## Crystals of two elements: volume per atom and density

For 12 crystals of two elements, the table gives the volume per atom and density calculated with PBEint in GPAW 26.7.0. The column for mean atomic mass is derived from the formula alone.

```
crystal,mean atomic mass (u),volume per atom (Å³),density (g/cm³)
HfTe2 (CdI2 type),144.6,29.4,8.2
SnSb (rock salt),120.2,28.2,7.1
PtSe2 (CdI2 type),117.7,20.1,9.7
SnSe2 (CdI2 type),92.2,28.6,5.4
MoSe2 (P6_3/mmc),84.6,21.4,6.6
HfS2 (CdI2 type),80.9,23.2,5.8
TiSe2 (CdI2 type),68.6,21.4,5.3
SnO2 (P4_2/mnm),50.2,12.2,6.8
ZnS (wurtzite),48.7,19.6,4.1
GaN (wurtzite),41.9,11.9,5.8
CuO (NiAs type),39.8,9.4,7.0
LiF (rock salt),13.0,8.2,2.6
```

Mean atomic mass and volume per atom tend to rise together here: a larger volume per atom mostly comes with a higher mean atomic mass. Against the tendency, HfS2 has a larger volume per atom than PtSe2 (23.2 Å³ against 20.1 Å³) and still a mean atomic mass that is lower, 80.9 u against 117.7 u. Volume per atom ranges from 8.2 Å³ for LiF to 29.4 Å³ for HfTe2.